Minimum direct gap and electron affinity of films with (11-20) faces

The table below gives the minimum direct gap and electron affinity of 17 films with (11-20) faces. All values were obtained from PBE+D3(BJ) calculations carried out in VASP 6.6.1. Structural relaxation had been performed separately, using PBEsol, before the properties were calculated.

```
crystal,crystal structure,film,minimum direct gap (eV),electron affinity (eV)
Al4C3(11-20),R-3m,5.0 Å,0.42,4.375
ZnGeAs2(11-20),R3m,8.0 Å,0.49,4.607
GaBSbAs(11-20),R3m,7.7 Å,0.92,4.269
GaInAs2(11-20),R3m,8.3 Å,1.04,3.892
Ga3SbAs2(11-20),P3m1,8.3 Å,1.04,3.936
BaSrPI(11-20),R3m,4.6 Å,1.36,1.885
AlGa2As3(11-20),P3m1,8.0 Å,1.43,4.061
Na3LiS4(11-20),P-6m2,4.3 Å,1.71,2.166
Al2SbP(11-20),P3m1,4.1 Å,1.82,3.789
AlInAsP(11-20),P3m1,4.1 Å,2.09,3.627
ZnSe(11-20),wurtzite,8.0 Å,2.22,3.596
Cd2PCl(11-20),P3m1,4.3 Å,2.34,3.686
Zn3BeSeS3(11-20),P3m1,9.4 Å,2.57,3.203
Mg2Zn3S5(11-20),R3m,7.7 Å,2.87,3.298
SnC(11-20),wurtzite,"5.3 Å, H-capped",3.16,1.994
Mg2BrCl3(11-20),P-6m2,8.6 Å,3.18,3.483
CsKBr2(11-20),P-3m1,4.7 Å,4.35,1.780
```

In general, the electron affinity tends to be smaller where the minimum direct gap is larger. The comparison of Cd2PCl(11-20) with BaSrPI(11-20) runs counter to this trend. Although Cd2PCl(11-20) has the larger minimum direct gap of the two (2.34 eV against 1.36 eV), its electron affinity is larger (3.686 eV against 1.885 eV). At 4.607 eV, the electron affinity of ZnGeAs2(11-20) is the largest in the set. The smallest value, 1.780 eV, belongs to CsKBr2(11-20). Although their minimum direct gaps are nearly equal, at 3.16 eV for SnC(11-20) and 3.18 eV for Mg2BrCl3(11-20), the two crystals differ markedly in electron affinity: 1.994 eV against 3.483 eV.